Young's modulus and mean nearest-neighbour distance for crystals of space group P4/mmm

For this exercise, 6 crystals of space group P4/mmm were calculated with AM05 in SIESTA 5.4.2, and the table gives their Young's modulus and mean nearest-neighbour distance.

| crystal | Young's modulus (GPa) | mean nearest-neighbour distance (Å) |
|---|---|---|
| MgZr2N3Cl | 189.87 | 2.225 |
| Y2PS | 161.82 | 2.765 |
| MgZr2As3Cl | 116.10 | 2.635 |
| KGeI2Br | 29.95 | 3.075 |
| Pb2SeS | 76.22 | 3.028 |
| TiSF2 | 131.01 | 2.040 |

Here the mean nearest-neighbour distance and the Young's modulus tend to move in opposite directions. Not every pair follows this. Although MgZr2N3Cl has a larger mean nearest-neighbour distance than TiSF2 (2.225 Å against 2.040 Å), its Young's modulus is higher (189.87 GPa against 131.01 GPa). Looking down the mean nearest-neighbour distance column, the largest value belongs to KGeI2Br (3.075 Å) and the smallest to TiSF2 (2.040 Å).